Calculated band gaps of crystals of space group P-4m2

The band gaps of 10 crystals of space group P-4m2 were computed with PBE in Elk 10.4.9. The table collects the results. All structures were first relaxed with PBEsol. The mean atomic mass is not a calculated result. It follows from the formula.

| crystal | mean atomic mass (u) | band gap (eV) |
|---|---|---|
| SiSnC2 | 42.70 | 1.148 |
| ScInN2 | 46.95 | 1.324 |
| In2SbP | 95.59 | 0.000 |
| HfTaC2 | 95.87 | 0.000 |
| HgCdTe2 | 142.05 | 0.000 |
| Mg2SeS | 39.91 | 2.852 |
| Zn2TeSe | 84.33 | 1.009 |
| ScAlN2 | 24.99 | 2.174 |
| Cd4Te3Se | 113.93 | 0.622 |
| ScGaN2 | 35.67 | 1.963 |

- The series ScAlN2 2.174 eV, ScGaN2 1.963 eV, ScInN2 1.324 eV shows a band gap that falls with each step down the group.
- The band gap tends to fall as the mean atomic mass rises.
- Cd4Te3Se and In2SbP go against this tendency. The mean atomic mass of Cd4Te3Se is higher (113.93 u against 95.59 u), yet its band gap is larger (0.622 eV against 0.000 eV).
- Crystals that contain nitrogen (3 of them) have a mean band gap of 1.820 eV, compared with 0.804 eV for the others.